# Computed band gap and effective electron mass of crystals of three elements

Using RPBE in SIESTA, we calculated the band gap and effective electron mass of 17 crystals of three elements, which the table below summarizes. The geometries entering these calculations had been relaxed with r2SCAN. The column of mean atomic mass is determined by the formula, not by the calculations.

| crystal | band gap (eV) | mean atomic mass (u) | electron mass (mₑ) |
|---|---|---|---|
| NaCuO (I4/mmm) | 1.4 | 34.2 | 0.6 |
| SiGe5N8 (Pm) | 2.7 | 35.9 | 0.3 |
| Sr3Ti2O7 (I4/mmm) | 1.9 | 39.2 | 0.6 |
| KCuO (I4/mmm) | 1.3 | 39.5 | 0.6 |
| Zr3HfO8 (Pmm2) | 4.2 | 48.3 | 0.8 |
| TaNbO5 (Pmc2_1) | 2.7 | 50.6 | 0.8 |
| Sr3Sn2O7 (I4/mmm) | 2.2 | 51.0 | 0.3 |
| RbCuO (I4/mmm) | 1.2 | 55.0 | 0.5 |
| La4Y2O9 (C2/m) | 4.0 | 58.5 | 1.5 |
| LuVS4 (I4_1/amd) | 0.6 | 59.0 | 0.5 |
| Sr3Hf2O7 (I4/mmm) | 3.7 | 61.0 | 0.5 |
| ZnPtO3 (Cmcm) | 1.2 | 61.7 | 1.0 |
| Tl3SiF7 (P4/mbm) | 3.7 | 70.4 | 0.5 |
| CsCuO (I4/mmm) | 1.2 | 70.8 | 0.5 |
| CsSnP (P4/nmm) | 0.8 | 94.2 | 1.3 |
| Cs3LuBr6 (Fm-3m) | 4.5 | 105.3 | 0.4 |
| RbAu3S2 (C2/m) | 1.5 | 123.4 | 0.4 |

Across these crystals, the band gap does not follow the effective electron mass in any clear way. The largest band gap in the set belongs to Cs3LuBr6, at 4.5 eV, while LuVS4 has the smallest band gap, at 0.6 eV.

RPBE usually gives band gaps smaller than measured values.